For 9 crystals of space group P-6m2 that contain antimony, the table gives the elastic constant C13 and minimum optical phonon frequency as calculated with PET-MAD-S 1.6 in UPET. The column of mean atomic mass comes from the formula, not from the calculations.

| crystal | C13 (GPa) | mean atomic mass (u) | min. optical phonon at Γ (cm⁻¹) |
|---|---|---|---|
| GaIr2Sb | 91.43 | 144 | 77 |
| InAg2Sb | 40.75 | 113 | 61 |
| Sr2Ag2SbAs | 21.29 | 98 | 40 |
| BaLiSb | 10.75 | 89 | 79 |
| Mo2SbP | 133.58 | 86 | 164 |
| K2ZnCdSb2 | 9.55 | 83 | 39 |
| Ca2Y2Sb2C | 32.82 | 73 | 70 |
| Ti4AlSbC2 | 69.23 | 46 | 88 |
| Li2Be2SbAs | 9.66 | 38 | 59 |

Where the elastic constant C13 is higher, the minimum optical phonon frequency is mostly higher as well. One exception is InAg2Sb, whose elastic constant C13 (40.75 GPa) is higher than that of BaLiSb (10.75 GPa) while its minimum optical phonon frequency (61 cm⁻¹) is lower than that of BaLiSb (79 cm⁻¹).